Calculated volume per atom and density of crystals of space group C2/c

This table holds calculated volume per atom and density for 8 crystals of space group C2/c. The method is PBE, the program VASP. The mean atomic mass needs no calculation beyond the formula.

| crystal | volume per atom (Å³) | density (g/cm³) | mean atomic mass (u) |
|---|---|---|---|
| W | 17.4 | 17.6 | 183.84 |
| TeO | 17.8 | 6.7 | 71.80 |
| Rb | 92.8 | 1.5 | 85.47 |
| ZnSiP2 | 17.3 | 3.7 | 38.85 |
| Na | 38.0 | 1.0 | 22.99 |
| Mo | 16.1 | 9.9 | 95.95 |
| Nb2PtSe5 | 25.0 | 6.5 | 96.97 |
| CdS2 | 23.6 | 4.1 | 58.84 |

At 92.8 Å³, the volume per atom of Rb is the largest in the table. At 16.1 Å³, that of Mo is the smallest. The volume per atom mostly falls as the density rises: a higher density tends to mean a smaller volume per atom. Exceptions exist. For TeO, the density is 6.7 g/cm³ and the volume per atom 17.8 Å³, for ZnSiP2 they are 3.7 g/cm³ and 17.3 Å³, so the density of TeO is higher while its volume per atom is larger. Density equals mean atomic mass divided by volume per atom. For TeO the volume per atom is larger than for ZnSiP2, but the mean atomic mass is larger still (71.80 u against 38.85 u), so TeO is denser.